# Computed mean nearest-neighbour distance, density and band gap of selected crystals of three elements

Calculated values of mean nearest-neighbour distance, density and band gap for 7 crystals of three elements follow. Method: vdW-DF-cx. Program: SIESTA. Unlike the other columns, the mean atomic mass follows directly from the formula.

| crystal | structure | mean atomic mass (u) | mean nearest-neighbour distance (Å) | density (g/cm³) | band gap (eV) |
|---|---|---|---|---|---|
| PbGeO3 | cubic perovskite | 66 | 2.10 | 9.3 | 0.00 |
| Li2AgAu | Heusler | 80 | 2.69 | 8.8 | 0.00 |
| HfSnO4 | I4_1/a | 60 | 2.04 | 8.7 | 2.72 |
| MgZn3Se4 | P3m1 | 67 | 2.49 | 4.6 | 1.51 |
| Ca2GeO4 | I4/mmm | 31 | 2.00 | 4.3 | 2.76 |
| ZnSnS2 | P-6m2 | 62 | 2.45 | 3.8 | 0.69 |
| Ga2SbAs | P-4m2 | 84 | 2.55 | 5.3 | 0.00 |

The largest mean nearest-neighbour distance belongs to Li2AgAu, at 2.69 Å. The smallest mean nearest-neighbour distance belongs to Ca2GeO4, at 2.00 Å. In most cases, the mean atomic mass is higher where the mean nearest-neighbour distance is larger. Li2AgAu has a larger mean nearest-neighbour distance than Ga2SbAs (2.69 Å against 2.55 Å). Its mean atomic mass is nevertheless lower: 80 u against 84 u.